Crystals that contain bromine, calculated mean nearest-neighbour distances

The mean nearest-neighbour distances of 10 crystals that contain bromine were calculated with r2SCAN, using GPAW 26.7.0, and are given in the table. The mean atomic mass column comes from the formula, not from the calculations.

```
crystal      structure  mean nearest-neighbour distance (Å)  mean atomic mass (u)
Zn2PBr            R-3m                                2.576                    60
Zn2BiBr           R-3m                                2.870                   105
Li2BrCl           P3m1                                2.415                    32
K2CuPbBr6        Fm-3m                                2.865                    83
Cs2PdBr4        P4/mmm                                2.824                    99
Cs3MgBr5        I4/mcm                                3.017                    91
CdBiS2Br          C2/m                                2.647                    93
SrLi4Se2Br2     P4/mmm                                2.633                    48
CsRbBr2O6          R3m                                1.978                    47
CsRbPdBr5Cl       Imm2                                2.736                    84
```

Mean nearest-neighbour distance spans from 1.978 Å for CsRbBr2O6 to 3.017 Å for Cs3MgBr5. On the whole, mean nearest-neighbour distance follows mean atomic mass: the higher the mean atomic mass, the larger the mean nearest-neighbour distance, with exceptions. Compare CdBiS2Br and K2CuPbBr6. CdBiS2Br has a higher mean atomic mass (93 u vs 83 u), but its mean nearest-neighbour distance is smaller: 2.647 Å vs 2.865 Å. Likewise, Cs2PdBr4 has a higher mean atomic mass than Cs3MgBr5 (99 u vs. 91 u) but a smaller mean nearest-neighbour distance (2.824 Å vs. 3.017 Å).